### Calculated maximum instantaneous d-shell moment and maximum lasting d-shell moment of crystals of three elements

For 11 crystals of three elements, the table gives the maximum instantaneous d-shell moment and maximum lasting d-shell moment, as calculated with PBEsol+DMFT in w2dynamics. All structures were first relaxed with r2SCAN. The calculations assume a paramagnet at 600 K. The mean atomic mass follows directly from the formula and was not calculated.

| crystal | structure | mean atomic mass (u) | max. instantaneous moment of a d shell (μB) | max. lasting moment of a d shell (μB) |
|---|---|---|---|---|
| MnAg2Sn | Heusler | 97.35 | 3.871 | 3.80 |
| MnCo2Sn | Heusler | 72.88 | 3.716 | 3.57 |
| Mn3GaCo4 | P4/mmm | 58.78 | 3.546 | 3.35 |
| Cr5AlSi4 | P4/mmm | 39.93 | 2.707 | 2.04 |
| TiGaO3 | R3c | 33.12 | 1.313 | 0.96 |
| Mo3PbO8 | Immm | 51.92 | 1.772 | 0.84 |
| TaVB4 | Pmma | 45.86 | 1.809 | 0.27 |
| CoAuSn2 | P-3m1 | 123.33 | 1.363 | 0.17 |
| TaNbN2 | Pbcm | 75.47 | 1.567 | 0.05 |
| ZrPdSn | half-Heusler | 105.45 | 0.805 | 0.02 |
| ZrRuTe | half-Heusler | 106.63 | 1.417 | 0.00 |

MnAg2Sn has the largest maximum instantaneous d-shell moment in the table, 3.871 μB, and ZrPdSn the smallest, 0.805 μB. Maximum instantaneous d-shell moment and maximum lasting d-shell moment mostly rise together: a larger maximum instantaneous d-shell moment usually means a larger maximum lasting d-shell moment. This does not hold for TaNbN2 and TiGaO3. The maximum instantaneous d-shell moment of TaNbN2, 1.567 μB, exceeds the 1.313 μB of TiGaO3, but the maximum lasting d-shell moment of TaNbN2 is smaller: 0.05 μB against 0.96 μB. Mean maximum instantaneous d-shell moment: 3.711 μB for the 3 crystals that contain manganese, 1.594 μB for the rest.